Using VASP 6.6.1 with PBEsol, the maximum gap near the Fermi level and change in volume per atom were calculated for 12 point defects in crystals that contain carbon, and the results are collected below.

```
crystal    crystal structure                                          defect  max. gap near the Fermi level (eV)  change in volume (%)
Ag2CO3                P2_1/m                      Ge-doped, cell of 36 atoms                                0.23                  2.57
SnC              zinc blende                                         6.25% N                                0.47                  0.11
HfSiC2                  P3m1                      Al-doped, cell of 36 atoms                                0.62                  0.93
Si5SnC6                   Cm                                         16.7% B                                0.66                  3.04
K2PtC2                 P-3m1                      Cu-doped, cell of 30 atoms                                0.67                 −0.34
Si5PbC6                 P3m1                      Al-doped, cell of 36 atoms                                1.02                  0.48
Sr2SiCN4                C2/m                      Sb-doped, cell of 32 atoms                                1.12                  0.11
SiC                   P6_3mc                      Ga-doped, cell of 48 atoms                                1.65                  0.76
Sr2CN2Cl2               C2/m                                         12.5% S                                2.15                  3.63
CO2                     Ima2                                         6.25% P                                2.48                  5.12
C                   I4_1/amd  3.12% B, −1% biaxial strain in the (001) plane                                3.67                  0.56
CaMgC2O6                 R-3                       B-doped, cell of 40 atoms                                4.87                  0.62
```

In terms of change in volume per atom, CO2 with 6.25% P (5.12 %) and Cu-doped K2PtC2 (−0.34 %) mark the two ends of the range. Within this set, the change in volume per atom shows no consistent dependence on the maximum gap near the Fermi level.